Elastic constant C11, Young's modulus and volume per atom for crystals of space group I4/mmm that contain copper

The unnamed code was used with PBEsol to calculate the elastic constant C11, Young's modulus and volume per atom of the 9 crystals of space group I4/mmm that contain copper tabulated below.

```
crystal   C11 (GPa)  Young's modulus (GPa)  volume per atom (Å³)
AlCd2Cu5        206                 118.48                13.671
InCuAu2         155                  55.38                16.584
HfCu2Si2        232                 181.23                13.864
Ti3Cu2          186                 149.60                14.363
CaCu2S2         160                  45.10                16.128
ThAl8Cu4        198                 142.59                15.334
Ta2CuRh         256                 158.30                14.939
Ta2CuRu         260                 166.55                14.958
Li4CuF5         133                  55.63                 9.187
```

Across the set, elastic constant C11 ranges from 133 GPa for Li4CuF5 to 260 GPa for Ta2CuRu. On the whole, elastic constant C11 and Young's modulus rise together: where the elastic constant C11 is higher, the Young's modulus tends to be higher as well. One counter-example is AlCd2Cu5, whose elastic constant C11 of 206 GPa is higher than the 186 GPa of Ti3Cu2. Even so, its Young's modulus is lower, at 118.48 GPa compared with 149.60 GPa.